### Comparing crystals of space group Imm2 by band gap, mean nearest-neighbour distance and formation energy

For 14 crystals of space group Imm2, the table gives the band gap, mean nearest-neighbour distance and formation energy as calculated with r2SCAN. The calculations were run in VASP. Unlike the other columns, the mean atomic mass needs no calculation, since it is fixed by the formula alone.

| crystal | band gap (eV) | mean nearest-neighbour distance (Å) | formation energy (eV/atom) | mean atomic mass (u) |
|---|---|---|---|---|
| HfNb3N4 | 0.00 | 2.207 | -1.491 | 64.15 |
| KRu2BiO6 | 0.00 | 2.072 | -1.276 | 54.62 |
| TaNbAs2 | 0.00 | 2.617 | -0.715 | 105.92 |
| Cu2GeTe3 | 0.00 | 2.567 | -0.127 | 97.09 |
| TaCrN2 | 0.00 | 2.116 | -0.880 | 65.24 |
| Hf3Si3As8 | 0.00 | 2.465 | -0.267 | 87.08 |
| GeAs2Te2S2 | 0.00 | 2.423 | 0.053 | 77.40 |
| GaIn2As3 | 0.22 | 2.520 | -0.403 | 87.35 |
| HfTi2VO8 | 0.48 | 1.940 | -3.283 | 37.76 |
| SiGe5 | 0.64 | 2.419 | 0.007 | 65.21 |
| Ga3P2N | 0.69 | 2.103 | -0.431 | 47.52 |
| LaTiAl2O6 | 0.72 | 1.944 | -3.330 | 33.67 |
| B3P2N | 0.90 | 1.724 | -0.428 | 18.06 |
| YScAlN3 | 0.96 | 2.157 | -1.682 | 33.81 |

The mean nearest-neighbour distance ranges from 1.724 Å for B3P2N to 2.617 Å for TaNbAs2. As a general tendency, the mean atomic mass and the mean nearest-neighbour distance rise together: crystals whose mean atomic mass is higher usually have a larger mean nearest-neighbour distance. YScAlN3 and KRu2BiO6 are one counterexample. The mean atomic mass of KRu2BiO6 (54.62 u) is higher than that of YScAlN3 (33.81 u), but the mean nearest-neighbour distance of KRu2BiO6 (2.072 Å) is smaller than that of YScAlN3 (2.157 Å).